### Elastic constant C44 and lattice parameter a across crystals of space group P3m1 that contain selenium

The table below lists the elastic constant C44 and lattice parameter a of 9 crystals of space group P3m1 that contain selenium, calculated with PBEsol in GPAW 26.7.0.

| crystal | C44 (GPa) | a (Å) |
|---|---|---|
| GeSnSeS | 18.55 | 3.776 |
| BeCd2Se3 | 16.87 | 4.056 |
| Zn3Cd3Se5S | 16.73 | 4.085 |
| Cd2HgSe3 | 13.05 | 4.314 |
| Zn4Te2SeS | 21.50 | 4.082 |
| Zn3Hg3Se2S4 | 18.07 | 4.026 |
| ZnHgSe2 | 16.67 | 4.140 |
| Pb4TeSeS2 | 10.16 | 5.085 |
| Mg2SeS | 13.99 | 4.122 |

Of the crystals in the table, Pb4TeSeS2 has the largest lattice parameter a, 5.085 Å, and GeSnSeS the smallest, 3.776 Å. In most cases, a crystal with a larger lattice parameter a has a lower elastic constant C44, though this should be read as a tendency rather than a strict rule. The tendency does not hold for Zn4Te2SeS and Zn3Hg3Se2S4. With a larger lattice parameter a (4.082 Å against 4.026 Å), Zn4Te2SeS still has a higher elastic constant C44 (21.50 GPa against 18.07 GPa). The crystals Zn4Te2SeS and Mg2SeS have nearly the same lattice parameter a, 4.082 Å and 4.122 Å, yet their elastic constant C44 differs clearly, at 21.50 GPa for Zn4Te2SeS and 13.99 GPa for Mg2SeS.